**Calculated volume per atom and density for crystals of the NiAs type**

The following table gives calculated volume per atom and density for 9 crystals of the NiAs type. The calculations used LDA and were carried out with VASP. Unlike the other columns, the mean atomic mass is obtained from the formula alone.

| crystal | volume per atom (Å³) | density (g/cm³) | mean atomic mass (u) |
|---|---|---|---|
| PbO | 16.9 | 10.94 | 111.6 |
| NiSb | 16.4 | 9.14 | 90.2 |
| PbTe | 32.9 | 8.45 | 167.4 |
| BaO | 19.8 | 6.45 | 76.7 |
| VH | 7.5 | 5.74 | 26.0 |
| LaSc | 26.7 | 5.73 | 91.9 |
| SrO | 16.1 | 5.36 | 51.8 |
| MgO | 9.0 | 3.71 | 20.2 |
| CaO | 13.2 | 3.52 | 28.0 |

Within the table, the volume per atom is largest for PbTe, at 32.9 Å³, and smallest for VH, at 7.5 Å³. In general, a larger volume per atom is accompanied by a higher mean atomic mass, with some exceptions.

BaO and PbO run against the tendency: with a volume per atom of 19.8 Å³ against 16.9 Å³, BaO has the larger volume per atom, whereas its mean atomic mass, 76.7 u against 111.6 u, is lower. The series MgO 9.0 Å³, CaO 13.2 Å³, SrO 16.1 Å³, BaO 19.8 Å³ shows the volume per atom increasing with each substitution further down the group.

As is usual for LDA, the volumes here are expected to be slightly smaller than measured, and the densities slightly higher.